For 12 single layers that contain tellurium, the electron affinity, energy above the bulk and ionisation energy were calculated with r2SCAN+D3(BJ) using VASP 6.6.1. The results are given below.

| crystal | electron affinity (eV) | energy above the bulk (J/m²) | ionisation energy (eV) |
|---|---|---|---|
| AlTe | 3.0 | 0.2 | 5.2 |
| HgPbTe2 | 4.7 | 0.3 | 5.4 |
| ScSiTe3 | 4.7 | 0.3 | 5.6 |
| Bi2Sb2Te5Se | 4.4 | 0.3 | 5.3 |
| MnBi2Te4 | 4.0 | 0.3 | 5.0 |
| Bi2Sb2Te5S | 4.3 | 0.3 | 5.2 |
| Bi2Sb4Te9 | 4.3 | 0.3 | 5.2 |
| Bi2TeSe2 | 4.7 | 0.3 | 6.2 |
| CrSiTe3 | 4.4 | 0.3 | 5.2 |
| BiSbTeSe2 | 4.6 | 0.3 | 5.8 |
| Sb2Te3 | 4.1 | 0.3 | 5.1 |
| WMoTe4 | 3.8 | 0.4 | 4.9 |

- The 3 crystals that contain selenium have a mean electron affinity of 4.6 eV, the others one of 4.1 eV.
- The ionisation energy and the electron affinity generally rise together across the table.
- The tendency does not hold for AlTe and Sb2Te3. Although AlTe has the higher ionisation energy, 5.2 eV compared with 5.1 eV, its electron affinity of 3.0 eV is smaller than the 4.1 eV of Sb2Te3.